The following table summarises calculated change in volume per atom and distance to the site's neighbours for 11 point defects in crystals that contain tin, obtained with PET-OMat-S in UPET.

```
crystal      crystal structure                                                               defect  change in volume (%)  mean distance to neighbours (Å)
LiPt2Sn               P6_3/mmc                                           Ni-doped, cell of 32 atoms                −0.683                            3.059
Sn                    P6_3/mmc                                                             3.12% Sb                 0.715                            2.938
CuAuSn2                   P3m1                                                             11.1% Li                −0.488                            2.845
Cu8Ag3AuSn4                 Cm                                           Pt-doped, cell of 32 atoms                −0.812                            2.809
Si2GeSn                     Pm  Pb-doped, +1.5% biaxial strain in the (010) plane, cell of 32 atoms                 0.279                            2.680
FeCo2Sn3                  Pmma                                                             8.33% Ge                −1.661                            2.526
Cd2SnO4                   Pbam                                           Zn-doped, cell of 28 atoms                −1.749                            2.265
Mg2SiSnN4                  I-4                        25% In, +3% biaxial strain in the (001) plane                 4.011                            2.262
Si3SnC4                   P3m1                                           Bi-doped, cell of 32 atoms                 0.888                            2.193
ZnSnAs2                    R3m                                            C-doped, cell of 28 atoms                −4.069                            2.054
Si7SnC8                     Cm                                                              12.5% N                −1.117                            1.972
```

The distance to the site's neighbours ranges from 1.972 Å for Si7SnC8 with 12.5% N to 3.059 Å for Ni-doped LiPt2Sn. Within this set, the change in volume per atom of a crystal gives little indication of its distance to the site's neighbours.